For 20 films with (100) faces that contain palladium, work function and density of states near the Fermi level were calculated with PBEsol in VASP 6.6.1 and are tabulated below.

```json
[
  {"crystal": "PdPt4(100)", "crystal structure": "C2/m", "film": "12.0 Å", "work function (eV)": 5.62, "DOS within 0.2 eV of the Fermi level (states/eV per atom)": 1.8},
  {"crystal": "PdSi(100)", "crystal structure": "Pnma", "film": "13.9 Å", "work function (eV)": 4.95, "DOS within 0.2 eV of the Fermi level (states/eV per atom)": 0.4},
  {"crystal": "Pd2TeSe3(100)", "crystal structure": "P2_1", "film": "6.3 Å", "work function (eV)": 4.88, "DOS within 0.2 eV of the Fermi level (states/eV per atom)": 0.3},
  {"crystal": "Ni4PdSi2Ge(100)", "crystal structure": "–", "film": "9 Å, Pd at the surface", "work function (eV)": 4.88, "DOS within 0.2 eV of the Fermi level (states/eV per atom)": 0.5},
  {"crystal": "CoPdSiGe(100)", "crystal structure": "P2_1", "film": "9.4 Å", "work function (eV)": 4.64, "DOS within 0.2 eV of the Fermi level (states/eV per atom)": 0.5},
  {"crystal": "AgAu3Pd(100)", "crystal structure": "–", "film": "8 Å, Ag at the surface", "work function (eV)": 4.61, "DOS within 0.2 eV of the Fermi level (states/eV per atom)": 0.4},
  {"crystal": "NiPdSi2(100)", "crystal structure": "Pmn2_1", "film": "5.1 Å", "work function (eV)": 4.59, "DOS within 0.2 eV of the Fermi level (states/eV per atom)": 0.4},
  {"crystal": "InPd2Sb(100)", "crystal structure": "Pmn2_1", "film": "5.9 Å", "work function (eV)": 4.56, "DOS within 0.2 eV of the Fermi level (states/eV per atom)": 0.6},
  {"crystal": "Co3CuPd2(100)", "crystal structure": "–", "film": "8 Å, Cu at the surface", "work function (eV)": 4.52, "DOS within 0.2 eV of the Fermi level (states/eV per atom)": 1.1},
  {"crystal": "Co3PdRu3Si3Ge2(100)", "crystal structure": "–", "film": "14 Å, Pd at the surface", "work function (eV)": 4.50, "DOS within 0.2 eV of the Fermi level (states/eV per atom)": 0.8},
  {"crystal": "Co3NiPd2(100)", "crystal structure": "–", "film": "8 Å, Ni at the surface", "work function (eV)": 4.48, "DOS within 0.2 eV of the Fermi level (states/eV per atom)": 1.2},
  {"crystal": "InNi2Pd2SnSb2(100)", "crystal structure": "–", "film": "7 Å, Sn at the surface", "work function (eV)": 4.46, "DOS within 0.2 eV of the Fermi level (states/eV per atom)": 0.5},
  {"crystal": "Ga2Pd4BiSb(100)", "crystal structure": "–", "film": "7 Å, Bi at the surface", "work function (eV)": 4.38, "DOS within 0.2 eV of the Fermi level (states/eV per atom)": 0.4},
  {"crystal": "ThPd2Si2(100)", "crystal structure": "I4/mmm", "film": "4.2 Å", "work function (eV)": 4.31, "DOS within 0.2 eV of the Fermi level (states/eV per atom)": 0.6},
  {"crystal": "ScZnPd(100)", "crystal structure": "Cmcm", "film": "4.3 Å", "work function (eV)": 4.06, "DOS within 0.2 eV of the Fermi level (states/eV per atom)": 0.8},
  {"crystal": "Hf2Pd(100)", "crystal structure": "I4/mmm", "film": "4.9 Å", "work function (eV)": 3.84, "DOS within 0.2 eV of the Fermi level (states/eV per atom)": 1.0},
  {"crystal": "Ca2Pd2Ge(100)", "crystal structure": "Fdd2", "film": "7.4 Å", "work function (eV)": 3.49, "DOS within 0.2 eV of the Fermi level (states/eV per atom)": 0.7},
  {"crystal": "BaPd2As2(100)", "crystal structure": "I4/mmm", "film": "4.4 Å", "work function (eV)": 3.46, "DOS within 0.2 eV of the Fermi level (states/eV per atom)": 0.5},
  {"crystal": "Li4NiPdAs4(100)", "crystal structure": "C2/m", "film": "12.6 Å", "work function (eV)": 3.37, "DOS within 0.2 eV of the Fermi level (states/eV per atom)": 0.2},
  {"crystal": "Ti3Ta5Pd(100)", "crystal structure": "–", "film": "10 Å, Ti at the surface", "work function (eV)": 3.37, "DOS within 0.2 eV of the Fermi level (states/eV per atom)": 1.2}
]
```

Here the density of states near the Fermi level and the work function are not clearly related.